## Computed refractive index and elastic constant C44 across crystals of three elements

The refractive index and elastic constant C44 of 8 crystals of three elements follow, all computed in the unnamed plane-wave code with PBE+D3(BJ).

| crystal | long-wavelength refractive index | C44 (GPa) |
|---|---|---|
| Sc2Br3F3 (R3) | 1.82 | 1 |
| Sc2Br3Cl3 (R3) | 1.95 | 4 |
| Sc2I3Br3 (R3) | 2.21 | 5 |
| CaPb3I8 (P-3m1) | 2.36 | 7 |
| CdPbI4 (P3m1) | 2.42 | 6 |
| SiSnS4 (P-4m2) | 2.44 | 12 |
| Al2SeS (P-3m1) | 2.52 | 9 |
| SiSeS (P3m1) | 2.93 | 12 |

Splitting the table gives a mean elastic constant C44 of 11 GPa for the 3 crystals that contain sulfur and 5 GPa for the rest. Across the table, elastic constants C44 and refractive indices mostly rise together. Compare CaPb3I8 with CdPbI4: the elastic constant C44 of CaPb3I8 is higher at 7 GPa (against 6 GPa), but its refractive index of 2.36 is lower than the 2.42 of CdPbI4.